I ran WC calculations in FLEUR for 11 crystals that contain boron, and the table collects the resulting degree of spin polarisation near the Fermi level, density of states near the Fermi level and maximum atomic spin moment. All structures were first relaxed with PBEsol, and the calculations start from those. The mean atomic mass in the table follows from the formula alone, not from any calculation.

```
crystal,structure,mean atomic mass (u),degree of spin polarisation (%),DOS within 0.2 eV of the Fermi level (states/eV per atom),max. spin moment of an atom (μB)
EuB6,Pm-3m,31,94,0.8,6.58
GaFe3B,Pm-3m,50,67,0.8,1.42
FeCoB2,Pmc2_1,34,62,0.6,0.99
Fe2CoPtB4,Pm,51,48,0.5,1.04
FeCo2NiB2,Cm,42,45,1.1,1.83
TiCrB3,Cmcm,26,40,0.5,1.03
FeNiB,Ima2,42,33,0.8,1.80
Mn2AlB2,Cmmm,32,21,0.5,0.36
MnWB8,P2/m,33,16,0.1,0.61
FeNiB,Fmmm,42,7,0.9,1.54
MnCr4FeB4,P4/m,36,1,0.8,1.44
```

I see a general tendency for the density of states near the Fermi level to be higher when the maximum atomic spin moment is larger. It is a tendency, not a law. EuB6 and FeNiB (Fmmm) break the pattern. With 6.58 μB, EuB6 has the larger maximum atomic spin moment (against 1.54 μB for FeNiB (Fmmm)), while its density of states near the Fermi level of 0.8 states/eV per atom is lower than the 0.9 states/eV per atom of FeNiB (Fmmm). EuB6 has the largest maximum atomic spin moment here (6.58 μB), while Mn2AlB2 sits at the other end with 0.36 μB.